**Calculated volume per atom, density and minimum direct gap for crystals that contain scandium**

The values in the table are computed ones: the volume per atom, density and minimum direct gap of 9 crystals that contain scandium, from HSE06 runs in the unnamed code. The mean atomic mass is not a calculated property here. It is taken straight from the composition given by the formula.

| crystal | mean atomic mass (u) | volume per atom (Å³) | density (g/cm³) | minimum direct gap (eV) |
|---|---|---|---|---|
| ScAlCu2SeS3 (P1) | 46.8 | 20.713 | 3.75 | 2.808 |
| ScInS2 (P6_3/mmc) | 56.0 | 22.597 | 4.11 | 2.204 |
| ScVO4 (I4_1/a) | 26.6 | 10.379 | 4.26 | 4.117 |
| ScZnCuSe3 (Cm) | 68.5 | 24.229 | 4.69 | 2.255 |
| ScNbO4 (P2/c) | 33.6 | 11.560 | 4.83 | 5.227 |
| ScInSe2 (R3m) | 79.4 | 25.657 | 5.14 | 1.859 |
| Sc2TaN3O (Immm) | 47.0 | 12.538 | 6.22 | 1.128 |
| ScHfTaO6 (P4_2nm) | 55.6 | 12.061 | 7.65 | 5.225 |
| ScAuO2 (R-3m) | 68.5 | 13.822 | 8.23 | 2.952 |

The mean atomic mass and the volume per atom broadly move together here. Where the mean atomic mass is higher, the volume per atom is mostly larger too. Compare ScHfTaO6 with ScAlCu2SeS3. Although ScHfTaO6 has a higher mean atomic mass (55.6 u versus 46.8 u), its volume per atom is smaller (12.061 Å³ versus 20.713 Å³). Among these crystals, ScVO4 has the smallest volume per atom, 10.379 Å³, while ScInSe2 has the largest volume per atom, 25.657 Å³. With nearly equal mean atomic mass (46.8 u and 47.0 u), ScAlCu2SeS3 and Sc2TaN3O still end up with quite different values of the volume per atom, 20.713 Å³ and 12.538 Å³.